**Surface energy and mean nearest-neighbour distance for a set of films that contain selenium**

The table below lists the calculated surface energy and mean nearest-neighbour distance of 20 films that contain selenium. All values were obtained with PET-OMAD-S in UPET.

| crystal | crystal structure | film | surface energy (J/m²) | mean nearest-neighbour distance (Å) |
|---|---|---|---|---|
| GaCuSeS(010) | Cc | 7.8 Å | 0.4 | 2.263 |
| Zn3SeS2(11-20) | P3m1 | 5.8 Å | 0.5 | 2.290 |
| Zn3Hg2SeS4(11-20) | R3m | 7.9 Å | 0.3 | 2.328 |
| RuPSe(010) | P2_1/c | 11.8 Å | 1.3 | 2.328 |
| Zn6Se5S(010) | Cm | 12.1 Å | 0.4 | 2.364 |
| Zn4CdSe5(11-20) | R3m | 6.1 Å | 0.4 | 2.415 |
| Zn2CdSe3(11-20) | P3m1 | 8.2 Å | 0.3 | 2.431 |
| MgZnSe2(11-20) | R3m | 8.2 Å | 0.4 | 2.431 |
| BeCd4Te3Se2(010) | Cm | 4.3 Å | 0.3 | 2.489 |
| MgSe(110) | zinc blende | 4.2 Å | 0.4 | 2.496 |
| MgCdSe2(11-20) | P3m1 | 4.3 Å | 0.3 | 2.531 |
| Cd2HgSe2S(100) | Imm2 | 6.4 Å | 0.3 | 2.542 |
| PdTeSe(11-20) | P3m1 | 7.9 Å | 0.8 | 2.546 |
| CdSe(11-20) | wurtzite | 4.3 Å | 0.3 | 2.562 |
| Mg2GeSe3(11-20) | P-3m1 | 7.9 Å | 0.5 | 2.563 |
| PtTeSe(10-10) | P-3m1 | 13.6 Å | 0.7 | 2.577 |
| GeSb2Te2Se2(11-20) | R-3m | 8.5 Å | 0.3 | 2.667 |
| Sc2GeTe3Se(010) | Imm2 | 5.9 Å | 0.3 | 2.696 |
| Sn2TeSe(11-20) | R-3m | 4.3 Å | 0.2 | 2.798 |
| Pb2SeS(11-20) | R-3m | 10.8 Å | 0.5 | 2.863 |

The largest mean nearest-neighbour distance in the table belongs to Pb2SeS(11-20), at 2.863 Å, and the smallest to GaCuSeS(010), at 2.263 Å. The mean nearest-neighbour distance does not follow the surface energy in any evident way for this set of crystals.